The following table collects density and volume per atom for 8 crystals of two elements. These are calculated values, obtained with PBE using VASP 6.6.1. The mean atomic mass follows from the formula alone, so it is not among the calculated results.

```
crystal         density (g/cm³)  mean atomic mass (u)  volume per atom (Å³)
Be3S5 (I-4m2)              2.24                 23.42                  17.4
CaO (Fd-3m)                3.54                 28.04                  13.2
SbO6 (I4/mmm)              3.66                 31.11                  14.1
ScSi (R-3m)                3.13                 36.52                  19.4
Ge4P (R-3m)                4.77                 64.30                  22.4
AgAs2 (P6/mmm)             7.32                 85.90                  19.5
Nb4Ga (Pm-3m)              6.94                 88.27                  21.1
Sb5C2 (P2/m)               6.24                 90.40                  24.1
```

- Of all the crystals listed, AgAs2 has the highest density, at 7.32 g/cm³. The lowest density belongs to Be3S5, at 2.24 g/cm³.
- There is a tendency in the table for the density to be higher where the mean atomic mass is higher.
- Sb5C2 and AgAs2 are one example that goes against this tendency. Sb5C2 has the higher mean atomic mass (90.40 u against 85.90 u), but its density is lower: 6.24 g/cm³ against 7.32 g/cm³.
- Sb5C2 is less dense than AgAs2 even though its atoms are heavier. The explanation lies in the volume per atom, which is 24.1 Å³ for Sb5C2 and 19.5 Å³ for AgAs2. Density is the mean atomic mass divided by this volume, so the extra room more than offsets the extra mass.